# Band gap and mean nearest-neighbour distance for a set of crystals that contain fluorine

In this table, 17 crystals that contain fluorine appear with their band gap and mean nearest-neighbour distance. None of the numbers were measured. All were calculated with WC in GPAW.

```
crystal           structure  band gap (eV)  mean nearest-neighbour distance (Å)
AgF               CsCl type          0.000                                 2.56
SrIF                 P4/nmm          4.326                                 2.79
MgF2                 rutile          6.967                                 1.99
BaGeF6                 R-3m          5.757                                 1.94
NaF               rock salt          6.237                                 2.32
SnSF2                P4/mmm          0.000                                 2.17
BaTiF6                 R-3m          4.506                                 1.98
AgHF2                  R-3m          1.482                                 1.47
InF               CsCl type          0.000                                 2.82
Sc3C2F                P-3m1          0.345                                 2.26
LiF               rock salt          8.775                                 2.03
TlF               CsCl type          0.855                                 2.87
KZnF3      cubic perovskite          3.679                                 2.19
FeF2                 rutile          0.298                                 1.98
NaZn2TlF6              Pmm2          3.689                                 2.14
Ca4Cl5F3              P-43m          5.160                                 2.69
SrClF                P4/nmm          5.754                                 2.67
```

Of all entries, TlF has the largest mean nearest-neighbour distance (2.87 Å) and AgHF2 the smallest (1.47 Å). Between band gap and mean nearest-neighbour distance there is no evident trend across the listed crystals. For BaGeF6 the band gap is 5.757 eV, for SrClF it is 5.754 eV, almost the same. The mean nearest-neighbour distance differs clearly, with 1.94 Å for BaGeF6 and 2.67 Å for SrClF.